### Computed Fermi velocity, density of states near the Fermi level and formation energy in crystals that contain fluorine

For this exercise I calculated the Fermi velocity, density of states near the Fermi level and formation energy of 10 crystals that contain fluorine with PBE+D3(BJ), running Quantum ESPRESSO, and collected the results in the table below. I did not calculate the mean atomic mass. It comes directly from the chemical formula.

| crystal | structure | mean atomic mass (u) | mean Fermi velocity (×10⁵ m/s) | DOS within 0.2 eV of the Fermi level (states/eV per atom) | formation energy (eV/atom) |
|---|---|---|---|---|---|
| AuAsPF | P3m1 | 80.5 | 3.8 | 0.6 | -0.1221 |
| InCuNF | R3m | 52.8 | 1.9 | 0.2 | -0.2911 |
| CuBiNF | P3m1 | 76.4 | 4.1 | 0.6 | -0.1588 |
| AuSbPF | P3m1 | 92.2 | 5.0 | 0.5 | -0.2893 |
| AuBiNF | P3m1 | 109.7 | 5.8 | 0.4 | 0.1327 |
| AgBiNF | P3m1 | 87.5 | 4.9 | 0.5 | 0.0995 |
| AgF2 | fluorite | 48.6 | 1.0 | 2.0 | -0.9466 |
| InBiNF | P3m1 | 89.2 | 10.5 | 0.2 | -0.7039 |
| AuBiPF | P3m1 | 114.0 | 5.3 | 0.5 | -0.3947 |
| InAuNF | R3m | 86.2 | 1.9 | 0.3 | -0.1002 |

The Fermi velocity ranges from 1.0 ×10⁵ m/s for AgF2 up to 10.5 ×10⁵ m/s for InBiNF. A higher Fermi velocity tends to come with a higher mean atomic mass here, although the pattern is not strict. Compare CuBiNF with InAuNF: with Fermi velocity values of 4.1 ×10⁵ m/s and 1.9 ×10⁵ m/s, the Fermi velocity of CuBiNF is higher. Its mean atomic mass, however, is lower, at 76.4 u against 86.2 u. I find a steady rise in the Fermi velocity along AuAsPF 3.8 ×10⁵ m/s, AuSbPF 5.0 ×10⁵ m/s, AuBiPF 5.3 ×10⁵ m/s, a series in which just one element moves down a group. I split the table into the 5 crystals that contain bismuth and the remaining ones. Their mean Fermi velocities are 6.1 ×10⁵ m/s and 2.7 ×10⁵ m/s.